# Table of effective electron mass, band gap and effective hole mass for crystals that contain scandium

The table lists the effective electron mass, band gap and effective hole mass of 9 crystals that contain scandium, calculated with r2SCAN in VASP 6.6.1. Relaxation of the crystal structures was done first, with PBEsol. The column of mean atomic mass is taken from the formula of each crystal.

\begin{tabular}{lrrrrr}
\hline
crystal & structure & mean atomic mass (u) & electron mass (mₑ) & band gap (eV) & hole mass (mₑ) \\
\hline
LaScSe3 & P3m1 & 84.16 & 1.414 & 1.687 & 0.51 \\
ScGaAsN & P3m1 & 50.90 & 0.669 & 0.790 & 0.23 \\
ScAlGa2S6 & R3 & 40.37 & 0.563 & 1.896 & 0.87 \\
CaSc2Sn2 & P4mm & 73.48 & 0.539 & 0.305 & 0.59 \\
ScAlBi2O6 & R3m & 58.59 & 0.398 & 3.066 & 1.54 \\
ScN & P6\_3/mmc & 29.48 & 0.383 & 0.770 & 0.35 \\
YSc2InN4 & I-4m2 & 43.71 & 0.332 & 1.162 & 0.43 \\
Sc5InN6 & P2/m & 35.30 & 0.308 & 0.900 & 0.47 \\
ScGa2N3 & Cm & 37.74 & 0.230 & 2.627 & 0.88 \\
\hline
\end{tabular}

LaScSe3 has the largest effective electron mass in the table (1.414 mₑ). The smallest belongs to ScGa2N3 (0.230 mₑ). Where the effective electron mass is larger, the mean atomic mass is usually higher as well. One exception is ScGaAsN. It has a larger effective electron mass than CaSc2Sn2, 0.669 mₑ against 0.539 mₑ, but a lower mean atomic mass, 50.90 u against 73.48 u. A further exception: ScAlGa2S6 has a larger effective electron mass than ScAlBi2O6 (0.563 mₑ against 0.398 mₑ), while the mean atomic mass of ScAlGa2S6 (40.37 u) is lower than that of ScAlBi2O6 (58.59 u). The 5 crystals that contain nitrogen have a mean effective electron mass of 0.384 mₑ. The others average 0.728 mₑ.